Point defects in crystals that contain oxygen: gap between filled and empty levels and maximum atomic spin moment

This brief collects calculated values of gap between filled and empty levels and maximum atomic spin moment for 18 point defects in crystals that contain oxygen. All calculations were done with HSEsol in VASP. The crystal structures had been relaxed with PBE before these calculations.

```
crystal	crystal structure	defect	gap between filled and empty levels (eV)	max. spin moment of an atom (μB)
GaInO3	P6_3/mmc	Cd-doped, cell of 30 atoms	0.75	0.238
ScPO4	I4_1/amd	Si-doped, cell of 36 atoms	0.51	0.197
NbPO5	P4/nmm	Nb vacancy, cell of 27 atoms	0.36	1.495
BPO4	I-4	Ge-doped, cell of 30 atoms	0.35	0.194
LiO	P6_3/mmc	F-doped, cell of 32 atoms	0.49	0.642
Zr3HfO8	I-42m	16.7% Bi	0.93	0.146
SiO2	P4_2/mnm	Si vacancy, cell of 23 atoms	0.00	0.489
ZrO2	P4_2/nmc	Nb-doped, cell of 24 atoms	1.49	0.769
FeHO2	Pnma	H interstitial, cell of 33 atoms	0.68	4.180
BiFeO3	R3c	Bi vacancy, cell of 29 atoms	0.00	4.112
MgZnO2	R-3m	Mg vacancy, −1.6% biaxial strain in the (0001) plane, cell of 27 atoms	0.00	0.197
ZrTiPb2O6	Pmm2	N-doped, cell of 30 atoms	1.39	0.541
LaCrO3	R-3c	Ni-doped, cell of 30 atoms	0.16	2.824
Ba2ScTaO6	P4/mmm	H interstitial, cell of 31 atoms	1.68	0.343
BaSrTi2O6	Imm2	Ti vacancy, cell of 29 atoms	0.00	0.455
LaLuSO2	P3m1	Sr-doped, +1.5% biaxial strain in the (0001) plane, cell of 35 atoms	0.00	0.228
ScTaSi2O8	I-4m2	25% Al	0.39	0.192
SiGe2SnO8	Cmm2	Ge vacancy (site 1 of 2), cell of 23 atoms	0.17	0.724
```

The 3 crystals that contain zirconium have a mean gap between filled and empty levels of 1.27 eV, while the others have a mean of 0.37 eV. No clear trend links the gap between filled and empty levels to the maximum atomic spin moment in the data shown.